This table collects 8 crystals that contain tellurium together with their density, minimum optical phonon frequency and volume per atom. The values come from calculations with LDA, run in Quantum ESPRESSO. Unlike the other columns, the mean atomic mass is not calculated from the crystal structure but from the formula alone.

```
crystal      structure  density (g/cm³)  mean atomic mass (u)  min. optical phonon at Γ (cm⁻¹)  volume per atom (Å³)
Ba2CaTeO6         I4/m            6.262                  53.8                             20.6                  14.3
RuTe2             Pnnm            8.805                 118.8                            103.6                  22.4
MgCdTe2         P4/mmm            6.324                  98.0                             30.8                  25.7
Sn3TeSe2         P-3m1            6.568                 106.9                             36.9                  27.0
BeCd2Te2Se        P3m1            5.727                  94.7                             25.3                  27.5
Zn3Hg2Te4Se       Imm2            6.941                 118.7                             14.6                  28.4
ZnCd2HgTe4       P-4m2            6.567                 125.1                             22.2                  31.6
In2CdTe4           I-4            6.134                 121.8                             46.1                  33.0
```

The largest volume per atom belongs to In2CdTe4 (33.0 Å³), and the smallest to Ba2CaTeO6 (14.3 Å³). There is a tendency here: a higher mean atomic mass usually goes along with a larger volume per atom. RuTe2 and BeCd2Te2Se go against this. With 118.8 u, RuTe2 has the higher mean atomic mass (for BeCd2Te2Se it is 94.7 u), but the volume per atom of RuTe2, 22.4 Å³, is smaller than that of BeCd2Te2Se, 27.5 Å³. Averaged over the 4 crystals that contain cadmium, the volume per atom is 29.4 Å³. Over all the others, it is 23.0 Å³.